Table entries give the band gap, volume per atom and formation energy for 6 crystals of space group P6_422 that contain oxygen. These values come from r2SCAN calculations carried out in VASP 6.6.1. Unlike the other columns, the mean atomic mass comes from the formula alone.

```
crystal,band gap (eV),volume per atom (Å³),formation energy (eV/atom),mean atomic mass (u)
CO2,6.9,8.075,-0.67,14.7
SiO2,6.3,13.671,-3.05,20.0
GeO2,3.9,16.421,-1.71,34.9
TiO2,3.9,19.792,-3.22,26.6
SnO2,2.6,22.847,-1.39,50.2
FePO4,2.0,15.930,-2.12,25.1
```

Crystals with a larger volume per atom tend to have a higher mean atomic mass as well. TiO2 and GeO2 run against this tendency. TiO2 has the larger volume per atom (19.792 Å³ against 16.421 Å³), yet its mean atomic mass is lower (26.6 u against 34.9 u). The volume per atom ranges from 8.075 Å³ for CO2 to 22.847 Å³ for SnO2.